The table that follows reports the surface energy and mean nearest-neighbour distance of 6 films with (010) faces that contain molybdenum, each calculated with PBEsol in VASP 6.6.1.

| crystal | crystal structure | film | surface energy (J/m²) | mean nearest-neighbour distance (Å) |
|---|---|---|---|---|
| WMo3(010) | Cmmm | 11.1 Å | 3.181 | 2.6514 |
| WMo2(010) | Fmmm | 4.4 Å | 3.136 | 2.5580 |
| Ti2TaMo3(010) | Cmmm | 4.6 Å | 2.582 | 2.5658 |
| WMoSi4(010) | Cmmm | 3.9 Å | 2.645 | 2.4932 |
| ZrMoP2(010) | Imm2 | 3.4 Å | 2.167 | 2.4165 |
| MoP2(010) | Cmc2_1 | 11.2 Å | 1.571 | 2.2649 |

The values of the surface energy span from 1.571 J/m², found for MoP2(010), to 3.181 J/m², found for WMo3(010). In general, the mean nearest-neighbour distance is larger where the surface energy is higher, although the trend is not strict. The trend does not hold for WMo2(010) and Ti2TaMo3(010). Although the surface energy of WMo2(010), 3.136 J/m², is higher than that of Ti2TaMo3(010), 2.582 J/m², its mean nearest-neighbour distance is smaller, at 2.5580 Å against 2.5658 Å.